This table holds the calculated gap between filled and empty levels and change in volume per atom of 8 point defects in crystals that contain oxygen. The calculations were done in VASP at the PBE level.

```json
[
  {"crystal": "Cd2SeSO8", "crystal structure": "Pm", "defect": "Bi-doped, cell of 24 atoms", "gap between filled and empty levels (eV)": 0.000, "change in volume (%)": 4.960},
  {"crystal": "CdSiO3", "crystal structure": "R32", "defect": "Li-doped, cell of 40 atoms", "gap between filled and empty levels (eV)": 0.000, "change in volume (%)": -1.884},
  {"crystal": "TiWBi2O8", "crystal structure": "C2", "defect": "12.5% N", "gap between filled and empty levels (eV)": 0.671, "change in volume (%)": 2.992},
  {"crystal": "MgZn3O4", "crystal structure": "P3m1", "defect": "16.7% Al", "gap between filled and empty levels (eV)": 0.000, "change in volume (%)": 2.178},
  {"crystal": "Mg2Sn3O8", "crystal structure": "P6_3mc", "defect": "Zn-doped, cell of 26 atoms", "gap between filled and empty levels (eV)": 1.795, "change in volume (%)": 0.097},
  {"crystal": "ZrO2", "crystal structure": "P4_2/nmc", "defect": "Hf-doped, cell of 24 atoms", "gap between filled and empty levels (eV)": 4.066, "change in volume (%)": -0.360},
  {"crystal": "VCdAgO4", "crystal structure": "Pnma", "defect": "Cu-doped, cell of 28 atoms", "gap between filled and empty levels (eV)": 1.028, "change in volume (%)": -1.475},
  {"crystal": "BaTi2PbO6", "crystal structure": "Imm2", "defect": "25% Fe", "gap between filled and empty levels (eV)": 0.000, "change in volume (%)": -0.177}
]
```

If you sort the crystals by gap between filled and empty levels, the change in volume per atom does not rise or fall in any clear pattern.